Below are the surface energy and mean nearest-neighbour distance for 14 films with (001) faces, calculated with r2SCAN as implemented in VASP 6.6.1.

| crystal | crystal structure | film | surface energy (J/m²) | mean nearest-neighbour distance (Å) |
|---|---|---|---|---|
| AlGaS3(001) | C2/m | 20.3 Å | 0.732 | 2.270 |
| Ta2O5(001) | C2/c | 13.4 Å | 1.778 | 1.878 |
| MgInBr3(001) | Pnma | 7.6 Å | 0.075 | 2.726 |
| GaAu(001) | Pnma | 6.3 Å | 0.872 | 2.582 |
| WMo(001) | Imma | 8.9 Å | 3.275 | 2.668 |
| AgW2(001) | Fmmm | 6.9 Å | 4.032 | 2.714 |
| MnAl12(001) | Im-3 | 11.1 Å | 1.282 | 2.604 |
| VC(001) | rock salt | 16.5 Å | 1.347 | 2.028 |
| Zr(001) | fcc | 6.8 Å | 1.508 | 3.101 |
| Pb3TeSe2(001) | Immm | 6.6 Å | 0.614 | 3.084 |
| TiIrSi2(001) | P2_1/m | 18.1 Å | 1.873 | 2.421 |
| PbS(001) | rock salt | 15.0 Å | 0.266 | 2.837 |
| CuS2(001) | Pa-3 | 11.4 Å | 0.296 | 2.149 |
| BaMoS4(001) | I4_1/a | 12.2 Å | 0.188 | 2.355 |

Sorting by mean nearest-neighbour distance tells little about the surface energy here, as the two do not appear to be related. Despite a very similar mean nearest-neighbour distance, 2.726 Å and 2.714 Å, the surface energy of MgInBr3(001) (0.075 J/m²) is clearly different from that of AgW2(001) (4.032 J/m²). Looking at the mean nearest-neighbour distance, the extremes are Zr(001) at 3.101 Å and Ta2O5(001) at 1.878 Å.